## Change in volume per atom and distance to the site's neighbours across rhenium-doped crystals

I ran PBE calculations in VASP for 8 rhenium-doped crystals, and the table collects their change in volume per atom and distance to the site's neighbours.

```
crystal   crystal structure                      defect  change in volume (%)  mean distance to neighbours (Å)
LiOsO3                 R-3c  Re-doped, cell of 40 atoms                -0.164                           1.9251
Ta3NbO10               Pmm2  Re-doped, cell of 28 atoms                 0.510                           2.1183
RuAsP                Pmn2_1  Re-doped, cell of 24 atoms                 0.744                           2.4489
TaCo6Mo              P4/mmm  Re-doped, cell of 32 atoms                -0.095                           2.5130
NbWSi4                 C2/m  Re-doped, cell of 36 atoms                -1.088                           2.6526
MoGe2                I4/mmm  Re-doped, cell of 27 atoms                -0.199                           2.7341
Mo                      bcc  Re-doped, cell of 32 atoms                -0.186                           2.7356
TaW2                  P-3m1  Re-doped, cell of 27 atoms                -0.746                           2.7641
```

Of all entries, Re-doped RuAsP has the largest change in volume per atom, at 0.744 %, and Re-doped NbWSi4 has the smallest, at -1.088 %. Where the distance to the site's neighbours is larger, the change in volume per atom is usually smaller. One case against the trend: for Re-doped RuAsP the distance to the site's neighbours is 2.4489 Å and the change in volume per atom is 0.744 %, for Re-doped LiOsO3 the distance to the site's neighbours is 1.9251 Å and the change in volume per atom is -0.164 %. The larger distance to the site's neighbours here comes with the larger change in volume per atom.